# Calculated change in volume per atom, substitution energy and distance to the site's neighbours for point defects in crystals that contain oxygen

The table lists change in volume per atom, substitution energy and distance to the site's neighbours for 17 point defects in crystals that contain oxygen, calculated with SevenNet-l3i5+D3(BJ) in SevenNet.

<table>
<tr><th>crystal</th><th>crystal structure</th><th>defect</th><th>change in volume (%)</th><th>substitution energy (eV)</th><th>mean distance to neighbours (Å)</th></tr>
<tr><td>CdH2O2</td><td>P-3m1</td><td>F-doped, −1.6% biaxial strain in the (0001) plane, cell of 30 atoms</td><td>1.08</td><td>-0.542</td><td>1.561</td></tr>
<tr><td>TiSi3O8</td><td>Immm</td><td>N-doped, cell of 36 atoms</td><td>1.24</td><td>4.774</td><td>1.792</td></tr>
<tr><td>MgZn3O4</td><td>I-42m</td><td>Al-doped, cell of 32 atoms</td><td>-0.80</td><td>-3.011</td><td>1.803</td></tr>
<tr><td>ZrTiPb2O6</td><td>Pmm2</td><td>N-doped, cell of 40 atoms</td><td>0.29</td><td>4.017</td><td>2.007</td></tr>
<tr><td>ScInO3</td><td>R3c</td><td>Ti-doped, cell of 40 atoms</td><td>-1.20</td><td>-3.338</td><td>2.032</td></tr>
<tr><td>Be4TeO7</td><td>F-43m</td><td>Sb-doped, cell of 48 atoms</td><td>4.65</td><td>7.155</td><td>2.034</td></tr>
<tr><td>Ba2ZrSnO6</td><td>P4/mmm</td><td>Sb-doped, cell of 40 atoms</td><td>0.15</td><td>0.809</td><td>2.035</td></tr>
<tr><td>GeSnO4</td><td>P-42_1m</td><td>Bi-doped, cell of 24 atoms</td><td>3.18</td><td>2.808</td><td>2.177</td></tr>
<tr><td>BaTiO3</td><td>R3m</td><td>F-doped, cell of 35 atoms</td><td>-0.22</td><td>-0.967</td><td>2.233</td></tr>
<tr><td>LiInO2</td><td>R-3m</td><td>N-doped, cell of 28 atoms</td><td>0.82</td><td>4.534</td><td>2.248</td></tr>
<tr><td>K6Si2O7</td><td>P2_1/c</td><td>Cl-doped, cell of 30 atoms</td><td>4.44</td><td>1.636</td><td>2.253</td></tr>
<tr><td>NaNbO3</td><td>R3c</td><td>F-doped, cell of 30 atoms</td><td>-0.47</td><td>-0.923</td><td>2.267</td></tr>
<tr><td>SrTiO3</td><td>cubic perovskite</td><td>Br-doped, cell of 40 atoms</td><td>4.09</td><td>5.333</td><td>2.300</td></tr>
<tr><td>YClO</td><td>P4/nmm</td><td>F-doped, cell of 24 atoms</td><td>0.39</td><td>0.768</td><td>2.351</td></tr>
<tr><td>ZrSnO4</td><td>P-3m1</td><td>Cl-doped, cell of 24 atoms</td><td>8.82</td><td>1.654</td><td>2.616</td></tr>
<tr><td>LaClO</td><td>P4/nmm</td><td>As-doped, cell of 24 atoms</td><td>5.97</td><td>8.022</td><td>2.662</td></tr>
<tr><td>LuScBr2O2</td><td>P4mm</td><td>Se-doped, cell of 24 atoms</td><td>-0.95</td><td>2.058</td><td>3.094</td></tr>
</table>

The distance to the site's neighbours is largest for Se-doped LuScBr2O2 and smallest for F-doped CdH2O2, at 3.094 Å and 1.561 Å. Knowing the substitution energy of a crystal here says little about its distance to the site's neighbours.